The Poisson's ratio and maximum atomic spin moment given here for 6 crystals of three elements are computed values. They come from r2SCAN calculations carried out with VASP.

\begin{tabular}{lrr}
\hline
crystal & Poisson's ratio & max. spin moment of an atom (μB) \\
\hline
MnCo2Sb (Heusler) & 0.2900 & 3.64 \\
GaFeCo2 (Heusler) & 0.2803 & 2.91 \\
Ga4Co3Ir (Im-3m) & 0.3663 & 0.67 \\
RbMnF3 (cubic perovskite) & 0.2971 & 4.63 \\
Ga4CoIr3 (Im-3m) & 0.3579 & 1.23 \\
TaFe2W (Heusler) & 0.3517 & 1.90 \\
\hline
\end{tabular}

Of all crystals listed, Ga4Co3Ir has the highest Poisson's ratio (0.3663). GaFeCo2 has the lowest Poisson's ratio (0.2803). Crystals with a higher Poisson's ratio tend to have a smaller maximum atomic spin moment. The trend is not strict. Compare RbMnF3 with GaFeCo2. The Poisson's ratio is 0.2971 for RbMnF3 and 0.2803 for GaFeCo2. The maximum atomic spin moment, however, is 4.63 μB for RbMnF3 and 2.91 μB for GaFeCo2, so that of RbMnF3 is larger.